Calculated band gap and lattice parameter a of crystals of space group Pa-3

Values of band gap and lattice parameter a are given for 13 crystals of space group Pa-3. They were obtained from r2SCAN+rVV10 calculations run in VASP 6.6.1. The mean atomic mass is fixed by the formula and does not depend on the calculations.

| crystal | mean atomic mass (u) | band gap (eV) | a (Å) |
|---|---|---|---|
| HfS2 | 80.87 | 0.7 | 6.2488 |
| Te2C | 89.07 | 1.4 | 7.5240 |
| HfTe2 | 144.56 | 0.0 | 7.0712 |
| TiSe2 | 68.60 | 0.0 | 6.2926 |
| PdTe2 | 120.54 | 0.0 | 6.6388 |
| SnO2 | 50.24 | 1.6 | 5.0986 |
| InAs | 94.87 | 0.0 | 7.4433 |
| N | 14.01 | 7.7 | 5.3961 |
| CrSe2 | 69.98 | 0.0 | 6.0949 |
| PdSe2 | 88.12 | 0.0 | 6.2114 |
| WS2 | 82.65 | 0.0 | 5.8865 |
| VTe2 | 102.05 | 0.4 | 6.7594 |
| PdS2 | 56.85 | 0.0 | 5.9002 |

- The lattice parameter a is largest for Te2C and smallest for SnO2, at 7.5240 Å and 5.0986 Å respectively.
- A higher mean atomic mass mostly goes with a larger lattice parameter a in these crystals.
- A deviation: PdTe2 has mean atomic mass 120.54 u and lattice parameter a 6.6388 Å, while Te2C has mean atomic mass 89.07 u and lattice parameter a 7.5240 Å. Although the mean atomic mass of PdTe2 is higher, its lattice parameter a is smaller.